Table of formation energy, density of states near the Fermi level and volume per atom for crystals with the fluorite structure

For 10 crystals with the fluorite structure the formation energy, density of states near the Fermi level and volume per atom were computed with PBEsol, using Quantum ESPRESSO, and the results are listed below. Unlike the other columns, the mean atomic mass does not depend on the calculations. It is given by the formula.

| crystal | formation energy (eV/atom) | mean atomic mass (u) | DOS within 0.2 eV of the Fermi level (states/eV per atom) | volume per atom (Å³) |
|---|---|---|---|---|
| NbO2 | -2.44 | 41.6 | 1.164 | 10.1 |
| AuO2 | 0.41 | 76.3 | 0.793 | 11.2 |
| NiRu2 | 0.84 | 86.9 | 1.623 | 14.1 |
| CoMo2 | 0.68 | 83.6 | 1.272 | 15.1 |
| NiW2 | 0.81 | 142.1 | 1.228 | 15.5 |
| RuGe2 | -0.04 | 82.1 | 0.801 | 16.8 |
| ZnGa2 | 0.03 | 68.3 | 0.333 | 17.7 |
| TaSi2 | 0.40 | 79.0 | 0.718 | 17.9 |
| SiGe2 | 0.34 | 57.8 | 0.493 | 19.1 |
| ZrS2 | -1.36 | 51.8 | 0.208 | 19.8 |

In most cases, a crystal whose density of states near the Fermi level is higher has a volume per atom that is smaller. The trend does not hold everywhere. NiW2 has a higher density of states near the Fermi level than AuO2 (1.228 states/eV per atom vs. 0.793 states/eV per atom), and still its volume per atom (15.5 Å³) is larger than that of AuO2 (11.2 Å³). The largest volume per atom in the table belongs to ZrS2 (19.8 Å³), and the smallest to NbO2 (10.1 Å³). The density of states near the Fermi level is almost identical for AuO2 (0.793 states/eV per atom) and RuGe2 (0.801 states/eV per atom), while the volume per atom is quite different: 11.2 Å³ against 16.8 Å³.